Point defects in crystals that contain rhodium: maximum shift of a host atom, gap between filled and empty levels and outward shift of the neighbours

For 7 point defects in crystals that contain rhodium, the table gives the maximum shift of a host atom, gap between filled and empty levels and outward shift of the neighbours as calculated with PBEsol in VASP 6.6.1.

| crystal | crystal structure | defect | max. shift of a host atom (Å) | gap between filled and empty levels (eV) | mean outward shift of neighbours (Å) |
|---|---|---|---|---|---|
| ZnCdRh4O8 | F-43m | O vacancy (next to 1 Cd and 3 Rh), cell of 27 atoms | 0.6 | 0.467 | -0.240 |
| Rh2O3 | R-3c | O vacancy, cell of 39 atoms | 0.1 | 0.180 | -0.084 |
| MgZnRh4O8 | F-43m | O vacancy (next to 3 Rh and 1 Zn), cell of 27 atoms | 0.4 | 0.636 | -0.190 |
| RhF3 | R-3c | Rh vacancy, cell of 31 atoms | 0.1 | 0.015 | 0.084 |
| MnRh2O4 | spinel | O vacancy, cell of 27 atoms | 0.3 | 0.358 | -0.140 |
| NaRhO2 | R-3m | O vacancy, cell of 27 atoms | 0.1 | 1.037 | -0.082 |
| LiMnRhO4 | Imma | Mn-on-Rh antisite, cell of 28 atoms | 0.1 | 0.000 | -0.100 |

The table places the Rh vacancy in RhF3 at one end of the outward shift of the neighbours range, with 0.084 Å, and the O vacancy in ZnCdRh4O8 at the other, with -0.240 Å. In most cases, a larger maximum shift of a host atom goes together with a smaller outward shift of the neighbours.